This table holds calculated values of lattice parameter a, density and band gap for 9 crystals of space group P-62m. The calculations used rev-vdW-DF2 and were run in VASP.

| crystal | a (Å) | density (g/cm³) | band gap (eV) |
|---|---|---|---|
| B6PN5 | 4.569 | 2.29 | 1.1 |
| B6AsN5 | 4.622 | 2.82 | 0.8 |
| ScB5N6 | 4.633 | 2.68 | 2.3 |
| B6SbN5 | 4.741 | 3.29 | 0.0 |
| Al5BN6 | 5.271 | 2.69 | 2.2 |
| InBN2 | 5.272 | 5.13 | 1.1 |
| Nb2WMo3Se6S6 | 5.698 | 6.25 | 0.0 |
| Mo6As5P | 5.761 | 8.53 | 0.0 |
| GaInN2 | 5.873 | 5.05 | 0.3 |

The density spans from 2.29 g/cm³ for B6PN5 to 8.53 g/cm³ for Mo6As5P. The density and the lattice parameter a tend to move together. Where the density is higher, the lattice parameter a is mostly larger too. Nb2WMo3Se6S6 and GaInN2 go against this tendency. Nb2WMo3Se6S6 has the higher density (6.25 g/cm³ against 5.05 g/cm³), yet its lattice parameter a, 5.698 Å, is smaller than that of GaInN2, 5.873 Å. The 6 crystals that contain boron have a mean density of 3.15 g/cm³, the others one of 6.61 g/cm³.